Calculated mean nearest-neighbour distance, density and band gap of crystals that contain tin

We calculated the mean nearest-neighbour distance, density and band gap for 11 crystals that contain tin and collected the results in the table below. The method was r2SCAN+D3(BJ)+SOC, and the program was the unnamed code. The mean atomic mass depended only on the formula, so it was not part of the calculated results.

\begin{tabular}{lrrrr}
\hline
crystal & mean nearest-neighbour distance (Å) & density (g/cm³) & band gap (eV) & mean atomic mass (u) \\
\hline
InAg6Sn (Pmm2) & 2.89 & 9.80 & 0.000 & 110 \\
AuSn4 (Ccce) & 2.87 & 8.98 & 0.000 & 134 \\
Ti3Sn (Pmmn) & 2.82 & 6.23 & 0.000 & 66 \\
PtSn2 (Pnnm) & 2.68 & 10.49 & 0.000 & 144 \\
SiSn (P6\_3mc) & 2.59 & 4.54 & 0.583 & 73 \\
CdCu2SnSe4 (I-42m) & 2.46 & 5.80 & 0.000 & 84 \\
CdCu2SnSe2S2 (Fmm2) & 2.37 & 5.37 & 0.206 & 73 \\
CdCu2SnSeS3 (Cm) & 2.35 & 5.12 & 0.268 & 67 \\
CdCu2SnS4 (I-42m) & 2.34 & 4.85 & 0.308 & 61 \\
SnO2 (P4\_2/mnm) & 2.05 & 6.95 & 1.852 & 50 \\
Sn3N4 (I-43d) & 2.05 & 6.67 & 0.616 & 59 \\
\hline
\end{tabular}

When we sorted the crystals by band gap, the mean nearest-neighbour distance mostly went the other way: where the band gap was larger, the mean nearest-neighbour distance was usually smaller. The trend did not hold for every pair. SiSn had the larger band gap (0.583 eV against 0.206 eV), yet its mean nearest-neighbour distance (2.59 Å) was larger than that of CdCu2SnSe2S2 (2.37 Å).